## Computed formation energy and mean nearest-neighbour distance for crystals of space group Cm

For 15 crystals of space group Cm, the formation energy and mean nearest-neighbour distance were calculated with SevenNet-l3i5 using SevenNet, and the results are collected below. Unlike the calculated columns, the mean atomic mass comes from the formula.

```
crystal      formation energy (eV/atom)  mean atomic mass (u)  mean nearest-neighbour distance (Å)
GaInSbP                          -0.199                 84.32                                2.521
ZrHfTi2O8                        -3.236                 41.12                                1.924
Mg3ZnSe4                         -1.105                 56.77                                2.543
AlGaIn3Sb5                       -0.129                105.00                                2.745
In5As4P                          -0.236                 90.48                                2.643
Al3Ga2InSb6                      -0.148                 88.81                                2.705
Al5CoCu                          -0.295                 36.77                                2.512
LaScTi2O6                        -3.033                 37.56                                2.022
Ga2InAs3                         -0.301                 79.84                                2.521
MgBe3O4                          -2.593                 14.42                                1.680
Mg4ZnCd2O7                       -1.955                 35.67                                2.116
Si2Ge3Sn3                         0.072                 78.77                                2.540
Ga5AsP4                          -0.404                 54.74                                2.388
CoNiCu2                           0.053                 61.18                                2.475
Hf6CoNi3Si6                      -0.888                 92.15                                2.453
```

The mean nearest-neighbour distance is usually larger where the formation energy is higher. Compared with Mg3ZnSe4, CoNiCu2 has a higher formation energy (0.053 eV/atom versus -1.105 eV/atom) and yet a smaller mean nearest-neighbour distance (2.475 Å versus 2.543 Å). ZrHfTi2O8 sits at the bottom of the formation energy range with -3.236 eV/atom, and Si2Ge3Sn3 at the top with 0.072 eV/atom. Grouping the crystals by whether they contain oxygen gives a mean formation energy of -2.704 eV/atom for the 4 that do and -0.325 eV/atom for the others.